Scope: 9 crystals of space group P3m1. Quantities: degree of spin polarisation near the Fermi level, density of states near the Fermi level and net spin moment per atom. Method: LDA, run in CP2K. The geometries used here come from an earlier relaxation with PBE. The mean atomic mass is not a calculated result. It follows from the chemical formula.

| crystal | degree of spin polarisation (%) | mean atomic mass (u) | DOS within 0.2 eV of the Fermi level (states/eV per atom) | net moment per atom (μB) |
|---|---|---|---|---|
| VGaSiC | 33 | 40.2 | 0.654 | 0.11 |
| TiV3SnC3 | 13 | 44.4 | 0.867 | 0.23 |
| Mn2NCl | 35 | 39.8 | 0.706 | 0.87 |
| VGaSnC | 13 | 62.8 | 0.631 | 0.06 |
| VGaGeC | 34 | 51.3 | 0.643 | 0.13 |
| TiSnPb3C3 | 42 | 103.0 | 0.544 | 0.27 |
| TiMnSbAs | 9 | 74.9 | 0.689 | 0.87 |
| YTiO3 | 70 | 37.0 | 0.485 | 0.17 |
| TiMnBiAs | 1 | 96.7 | 0.732 | 0.92 |

The extremes of degree of spin polarisation near the Fermi level are 70 % for YTiO3 and 1 % for TiMnBiAs. Sorting by degree of spin polarisation near the Fermi level shows a tendency: a higher degree of spin polarisation near the Fermi level is usually paired with a lower density of states near the Fermi level.

Compare Mn2NCl and VGaSnC. The degree of spin polarisation near the Fermi level is 35 % for Mn2NCl and 13 % for VGaSnC, and the density of states near the Fermi level is 0.706 states/eV per atom for Mn2NCl and 0.631 states/eV per atom for VGaSnC. The crystal with the higher degree of spin polarisation near the Fermi level thus has the higher density of states near the Fermi level, against the tendency. For the 3 crystals that contain manganese, the mean degree of spin polarisation near the Fermi level is 15 %, compared with 34 % for the others.